Table of transverse speed of sound, Young's modulus and Poisson's ratio for crystals of four elements

This table covers 10 crystals of four elements. For each one it gives the transverse speed of sound, Young's modulus and Poisson's ratio. We calculated these with PET-OMat-S, using UPET.

```
crystal       structure  transverse speed of sound (km/s)  Young's modulus (GPa)  Poisson's ratio
Cu3Ag7Pd2Sn4         Pm                               1.5                   57.1           0.3883
CaCdFe4O8           R3m                               3.2                  129.2           0.3414
RbKBaSr5           Amm2                               1.3                    9.8           0.2875
Cs3RbAu7Sn2         R3m                               1.2                   29.8           0.3450
MgSiSbAs            P-4                               2.3                   54.4           0.3026
Ga3AsPN            P2_1                               3.3                  137.6           0.2400
VPd3Pt2Si3           Pm                               2.1                  128.7           0.3759
GaInSbN          P4/mmm                               2.2                   87.7           0.2937
Zr10CuAuSn6       P-31m                               2.8                  153.5           0.2614
Li2AlGaGe2        F-43m                               3.5                  113.1           0.1890
```

There is a trend in the table. Crystals with a higher Young's modulus tend to have a higher transverse speed of sound. Zr10CuAuSn6 and Li2AlGaGe2 go against this trend. The Young's modulus of Zr10CuAuSn6 is higher (153.5 GPa against 113.1 GPa). But its transverse speed of sound is lower (2.8 km/s against 3.5 km/s). VPd3Pt2Si3 and MgSiSbAs are also an exception. VPd3Pt2Si3 has the higher Young's modulus (128.7 GPa against 54.4 GPa), but its transverse speed of sound is lower (2.1 km/s against 2.3 km/s). Zr10CuAuSn6 has the highest Young's modulus in the table, at 153.5 GPa. RbKBaSr5 has the lowest Young's modulus, at 9.8 GPa. For Young's modulus, CaCdFe4O8 and VPd3Pt2Si3 are almost equal (129.2 GPa and 128.7 GPa). For transverse speed of sound, they are clearly apart (3.2 km/s and 2.1 km/s).